### Crystals that contain germanium: estimated Vickers hardness, elastic constant C44 and transverse speed of sound

The table lists the estimated Vickers hardness, elastic constant C44 and transverse speed of sound of 10 crystals that contain germanium, calculated with PBEsol in the unnamed code.

| crystal | estimated Vickers hardness (GPa) | C44 (GPa) | transverse speed of sound (km/s) |
|---|---|---|---|
| Si3Ge3N8 (R-3m) | 31.6 | 184 | 6.2 |
| GeC (P3m1) | 23.0 | 131 | 5.1 |
| Si13Ge (R3) | 9.2 | 55 | 4.9 |
| Ge3N4 (I-43d) | 15.1 | 150 | 4.2 |
| Ge3Sn3N8 (R-3m) | 17.3 | 103 | 4.0 |
| Si4GeC (P3m1) | 7.7 | 54 | 4.0 |
| SiGe (R-3m) | 8.5 | 50 | 3.8 |
| Si3Ge2SnC2 (P3m1) | 9.3 | 58 | 3.7 |
| Si2Ge2SnC (P3m1) | 8.7 | 51 | 3.5 |
| SiGe11 (P3m1) | 7.2 | 39 | 3.1 |

Among the listed crystals, the elastic constant C44 of Si3Ge3N8 is highest and that of SiGe11 is lowest, with 184 GPa and 39 GPa respectively. For most crystals in the table, a higher elastic constant C44 is accompanied by a higher estimated Vickers hardness.

One deviation is found for Ge3N4 and GeC. The elastic constant C44 is 150 GPa for Ge3N4 and 131 GPa for GeC, while the estimated Vickers hardness is 15.1 GPa and 23.0 GPa, so the estimated Vickers hardness of Ge3N4 is lower despite its higher elastic constant C44. When the table is divided into the 3 crystals that contain nitrogen and the rest, mean values of the elastic constant C44 of 146 GPa and 63 GPa are found.